# A table of change in volume per atom and distance to the site's neighbours for indium-doped crystals

Every value in the table below is a calculated one: VASP was used with PBE to obtain the change in volume per atom and distance to the site's neighbours of 7 indium-doped crystals.

```
crystal,crystal structure,defect,change in volume (%),mean distance to neighbours (Å)
Si2GeSn3N8,C2,"In-doped, cell of 28 atoms",4.958,2.12
MgZn4CdO6,P3m1,"In-doped, cell of 36 atoms",2.085,2.12
ZnSnO3,R3c,"In-doped, cell of 40 atoms",0.485,2.19
SiGe3,P3m1,"In-doped, cell of 32 atoms",1.644,2.56
Si3Ge5Sn2,R3m,"In-doped, cell of 30 atoms",1.689,2.65
Au5Sn,R32,"In-doped, cell of 24 atoms",-0.317,2.98
NaAg2,cubic Laves,"In-doped, cell of 24 atoms",-0.572,3.34
```

The distance to the site's neighbours runs against the change in volume per atom here. In most pairs of crystals, the one with the larger change in volume per atom has the smaller distance to the site's neighbours. Not every pair follows this pattern. Compare In-doped Si3Ge5Sn2 and In-doped ZnSnO3: In-doped Si3Ge5Sn2 has the larger change in volume per atom, 1.689 % to 0.485 %, and still its distance to the site's neighbours, 2.65 Å, is larger than the 2.19 Å of In-doped ZnSnO3.